This table holds calculated density of states near the Fermi level and defect formation energy for 21 point defects in crystals that contain sulfur. The calculations were done in VASP 6.6.1 at the rev-vdW-DF2 level.

| crystal | crystal structure | defect | DOS within 0.4 eV of the Fermi level (states/eV per atom) | defect formation energy (eV) |
|---|---|---|---|---|
| TiPtS4 | P-3m1 | Ti-on-Pt antisite, cell of 24 atoms | 0.25 | -2.422 |
| NbS2 | P6_3/mmc | B interstitial, cell of 25 atoms | 0.47 | -0.240 |
| Pt2TeSeS2 | P3m1 | Se-on-Te antisite, cell of 24 atoms | 0.25 | -0.159 |
| ReMoSn2S8 | Pmm2 | Sn-on-S antisite (next to 1 Mo and 2 Sn), cell of 24 atoms | 0.34 | -0.059 |
| TiTa2MoS8 | Pmm2 | Mo-on-Ta antisite (site 2 of 2), cell of 24 atoms | 0.59 | 0.501 |
| TaMoTe2S2 | P-6m2 | Te vacancy, cell of 23 atoms | 0.37 | 0.753 |
| Sn2TeS3 | P3m1 | Te-on-Sn antisite (next to 6 S), cell of 24 atoms | 0.30 | 1.448 |
| HfWTe2S2 | P-6m2 | Te-on-S antisite, cell of 24 atoms | 0.46 | 1.468 |
| TiWSe2S2 | P-6m2 | S vacancy, cell of 23 atoms | 0.31 | 1.529 |
| TiMo3Se4S4 | Pmm2 | Se vacancy (next to 1 Mo and 2 Ti), cell of 23 atoms | 0.23 | 1.763 |
| VMoS4 | P-6m2 | S vacancy (next to 3 V), cell of 23 atoms | 0.25 | 1.873 |
| Ta2PdS6 | C2/m | Pd-on-S antisite (site 2 of 3), cell of 27 atoms | 0.17 | 2.131 |
| HfTiSe2S2 | P2/m | Se vacancy, cell of 23 atoms | 0.48 | 2.459 |
| MoTeS | P3m1 | Mo vacancy (site 4 of 4), cell of 35 atoms | 0.27 | 2.632 |
| TaCrS4 | P-6m2 | S vacancy (next to 3 Ta), cell of 23 atoms | 0.45 | 2.919 |
| NbWTe3S | P3m1 | W-on-Te antisite (site 1 of 3), cell of 24 atoms | 0.31 | 2.998 |
| NbSnS4 | P3m1 | Sn vacancy, cell of 23 atoms | 0.36 | 3.004 |
| TaWMoS6 | Cm | W-on-S antisite (site 5 of 6), cell of 27 atoms | 0.21 | 4.956 |
| NbW3SeS7 | P3m1 | S-on-W antisite (site 2 of 3), cell of 36 atoms | 0.28 | 5.321 |
| Mo3SnS8 | P-6m2 | Mo vacancy (site 2 of 2), cell of 35 atoms | 0.17 | 5.827 |
| NbW2MoS8 | Pmm2 | W vacancy (site 1 of 2), cell of 23 atoms | 0.59 | 6.174 |

In this table, the defect formation energy and the density of states near the Fermi level show no clear relation.

The defect energies refer to neutral defects, with atoms exchanged with the pure elements.